### Results for crystals of space group R-3m that contain fluorine: lattice parameter a and formation energy

Listed here are the lattice parameter a and formation energy of 7 crystals of space group R-3m that contain fluorine, as obtained from PBE+U calculations run in VASP. One column, the mean atomic mass, comes from the formula rather than from the calculations.

```json
[
  {"crystal": "Cs2MnNi3F12", "a (Å)": 7.33, "mean atomic mass (u)": 40, "formation energy (eV/atom)": -2.605},
  {"crystal": "Rb2MnNi3F12", "a (Å)": 7.25, "mean atomic mass (u)": 35, "formation energy (eV/atom)": -2.588},
  {"crystal": "K2MnNi3F12", "a (Å)": 7.19, "mean atomic mass (u)": 30, "formation energy (eV/atom)": -2.574},
  {"crystal": "Cs2SrMn2F8", "a (Å)": 6.50, "mean atomic mass (u)": 47, "formation energy (eV/atom)": -3.147},
  {"crystal": "Cs4Mn3ZnF12", "a (Å)": 6.31, "mean atomic mass (u)": 49, "formation energy (eV/atom)": -2.941},
  {"crystal": "Cs4Mn3CoF12", "a (Å)": 6.31, "mean atomic mass (u)": 49, "formation energy (eV/atom)": -2.904},
  {"crystal": "Cs4MgNi3F12", "a (Å)": 6.16, "mean atomic mass (u)": 48, "formation energy (eV/atom)": -2.842}
]
```

If one sorts the crystals by lattice parameter a, the mean atomic mass mostly moves the other way: a larger lattice parameter a tends to come with a lower mean atomic mass. Compare Cs2MnNi3F12 with K2MnNi3F12. The lattice parameter a of Cs2MnNi3F12 is larger (7.33 Å against 7.19 Å), while its mean atomic mass is higher (40 u against 30 u), contrary to the tendency. Along K2MnNi3F12 7.19 Å, Rb2MnNi3F12 7.25 Å, Cs2MnNi3F12 7.33 Å, where only one element moves down its group, the lattice parameter a rises step by step. The mean lattice parameter a is 6.98 Å for the 4 crystals that contain nickel and 6.37 Å for all others. The largest lattice parameter a in the table belongs to Cs2MnNi3F12, at 7.33 Å. The smallest belongs to Cs4MgNi3F12, at 6.16 Å.